Formation energy and volume per atom of selected crystals of two elements

Using VASP at the SCAN+rVV10 level, the formation energy and volume per atom were obtained for 15 crystals of two elements. They are listed below.

```
crystal               formation energy (eV/atom)  volume per atom (Å³)
HgSe (wurtzite)                          −0.1695                28.878
CuAg (R-3m)                               0.1337                14.252
Al2Ru (antifluorite)                     −0.4448                16.107
TiN (Pm-3m)                              −0.9298                11.540
Al2Co (antifluorite)                     −0.2701                14.439
AsS (zinc blende)                         0.4950                25.233
Mo4C3 (Cmmm)                             −0.0061                11.075
PbS (rock salt)                          −0.6236                26.084
MnAg3 (Cu3Au type)                        0.0634                16.590
NiS (rock salt)                          −0.3681                12.874
AsS (C2/c)                               −0.2107                25.014
AsS (rock salt)                           0.1522                18.609
SnSe (CsCl type)                         −0.0821                24.424
BaPt (NiAs type)                         −0.9308                29.470
Ti5Ir3 (P4/mmm)                          −0.9122                14.835
```

Across this table, the volume per atom gives no clear guide to the formation energy. The extremes of volume per atom are BaPt with 29.470 Å³ and Mo4C3 with 11.075 Å³. Compare AsS (zinc blende) and AsS (C2/c): the volume per atom is 25.233 Å³ and 25.014 Å³, practically the same, but the formation energy is 0.4950 eV/atom and −0.2107 eV/atom.